Crystals of space group Pc that contain nitrogen: lattice parameter c and bulk modulus from calculation

For 7 crystals of space group Pc that contain nitrogen, the lattice parameter c and bulk modulus were calculated with MACE-MPA-0 in MACE, and the table gathers the results.

```
crystal       c (Å)  bulk modulus (GPa)
Cd2SiSnN4     5.697               132.7
AlGa2InAs2N2  6.240                75.4
Ta2Nb4C3N3    7.790               323.4
Li2GeSnN2O2   5.670                71.9
Mg2GeSnN4     5.776               132.1
TaNbN2        5.596               350.6
GaInAsN       6.452                72.3
```

The largest lattice parameter c in the table belongs to Ta2Nb4C3N3, at 7.790 Å, and the smallest lattice parameter c to TaNbN2, at 5.596 Å. Set against each other, the bulk moduli and lattice parameters c of these crystals scatter without a clear pattern. Splitting the table helps: the 3 entries that contain tin average 5.714 Å in lattice parameter c, the remaining ones 6.519 Å.